The density of states near the Fermi level and volume per atom shown here were obtained from rSCAN calculations in VASP for 14 crystals that contain nickel.

```
crystal             DOS within 0.2 eV of the Fermi level (states/eV per atom)  volume per atom (Å³)
Ni2PtIrSi2Ge2 (Pm)                                                       0.24                14.013
GdNi2B2C (I4/mmm)                                                        0.42                10.844
Al4CoNi3 (P4/mmm)                                                        0.43                11.568
HfNi2Si2 (I4/mmm)                                                        0.48                13.312
LuNi2B2C (I4/mmm)                                                        0.49                10.400
CoNiSiGe (Pmmm)                                                          0.53                11.439
NiAu2Sn (Heusler)                                                        0.54                16.848
TaNbNi6 (Pmm2)                                                           0.59                11.985
In2NiPd (P3m1)                                                           0.60                18.310
InNi3 (Cu3Au type)                                                       0.73                12.630
Fe2CoNi (P4/mmm)                                                         0.99                11.352
Mn3NiN (Pm-3m)                                                           1.23                 9.881
Ni3Pt (Cu3Au type)                                                       1.26                11.865
TiNi (CsCl type)                                                         1.28                13.332
```

TiNi came out with the highest density of states near the Fermi level, 1.28 states/eV per atom, and Ni2PtIrSi2Ge2 with the lowest density of states near the Fermi level, 0.24 states/eV per atom. I looked for a link between volume per atom and density of states near the Fermi level but found none that was clear in these data. With a volume per atom of 11.439 Å³, CoNiSiGe was almost level with Fe2CoNi, which had 11.352 Å³. The density of states near the Fermi level of the two, however, was 0.53 states/eV per atom and 0.99 states/eV per atom, a clear difference.